**Results for crystals that contain beryllium: density and mean nearest-neighbour distance**

This section reports density and mean nearest-neighbour distance of 9 crystals that contain beryllium, computed with LDA in Quantum ESPRESSO 7.5.

| crystal | structure | density (g/cm³) | mean nearest-neighbour distance (Å) |
|---|---|---|---|
| MgBe2N2 | P-3m1 | 3.2 | 1.8317 |
| BeCdNCl | P3m1 | 4.3 | 1.8603 |
| Be3HgSe2S2 | Pmm2 | 5.4 | 2.1842 |
| MgBe2As2 | P-3m1 | 4.2 | 2.3593 |
| BeRh | CsCl type | 9.1 | 2.3666 |
| NaBeP | P6_3/mmc | 2.2 | 2.3930 |
| BeSe | NiAs type | 5.2 | 2.4160 |
| NaBeAs | P6_3/mmc | 3.3 | 2.4704 |
| Be3CdTe4 | P-43m | 5.6 | 2.4791 |

The largest mean nearest-neighbour distance in the table belongs to Be3CdTe4 (2.4791 Å), the smallest to MgBe2N2 (1.8317 Å). Sorting the crystals by mean nearest-neighbour distance gives no systematic ordering of the density.